Listed below are 18 crystals of space group F-43m together with their volume per atom and maximum atomic spin moment. All values were calculated with PBEsol using GPAW.

```
crystal     volume per atom (Å³)  max. spin moment of an atom (μB)
AlMo4S8                   17.346                               0.1
AlNiRhRu                  12.705                               0.5
ZnNiAuRh                  13.573                               0.5
Li4NiF7                   11.848                               0.8
YHfFe4                    14.460                               1.8
NbMnTlCo                  14.799                               2.1
Co5CuO8                    9.212                               2.3
MnInFeCo                  12.984                               2.5
Co5O8                      9.693                               2.5
Mn2NiSi                   10.986                               2.5
SrNbCrPbO6                12.147                               2.5
MnFeCoSn                  12.756                               2.7
K2NaCoF6                  16.367                               3.1
MnInNiIr                  14.364                               3.4
MnNiAuGe                  14.232                               3.6
MnInNiPd                  14.555                               3.6
Li4MnF7                   12.278                               3.6
Li4FeF7                   12.345                               4.2
```

Between volume per atom and maximum atomic spin moment, no clear connection can be made out for these crystals. For YHfFe4 and MnNiAuGe, almost equal values of volume per atom are found, 14.460 Å³ and 14.232 Å³, while the maximum atomic spin moment differs clearly: 1.8 μB against 3.6 μB.